Below are 12 point defects in crystals that contain silicon. For each, change in volume per atom and maximum gap near the Fermi level were calculated with PBE, using GPAW 26.7.0.

| crystal | crystal structure | defect | change in volume (%) | max. gap near the Fermi level (eV) |
|---|---|---|---|---|
| Si3Sn2C5 | P3m1 | P-doped, cell of 30 atoms | 3.66 | 0.91 |
| ZrSiC2 | P6_3mc | La-doped, cell of 32 atoms | 2.20 | 0.21 |
| Si5Ge | P3m1 | Sb-doped, cell of 36 atoms | 1.34 | 0.39 |
| TiSiO4 | Cmmm | 6.25% F | 0.84 | 1.35 |
| Si5SnC6 | P3m1 | 5% Ga | 0.80 | 0.77 |
| SiC | I-4m2 | 6.25% B, +0.5% biaxial strain in the (001) plane | 0.79 | 1.05 |
| Si13Ge3 | Pm | 3.85% Ga | 0.69 | 0.37 |
| Si2Ge | C2/m | Al-doped, cell of 24 atoms | 0.50 | 0.32 |
| Si5Ge3 | Cmm2 | 2.5% Ga | 0.31 | 0.37 |
| Si | diamond | As-doped, cell of 32 atoms | 0.02 | 0.50 |
| SiSnC2 | P-4m2 | 25% N | -0.65 | 0.75 |
| Si4SnC5 | P3m1 | Nb-doped, cell of 40 atoms | -0.96 | 1.20 |

No clear link between the change in volume per atom and the maximum gap near the Fermi level appears here. P-doped Si3Sn2C5 has the largest change in volume per atom in the table, 3.66 %. The smallest change in volume per atom belongs to Nb-doped Si4SnC5, with -0.96 %.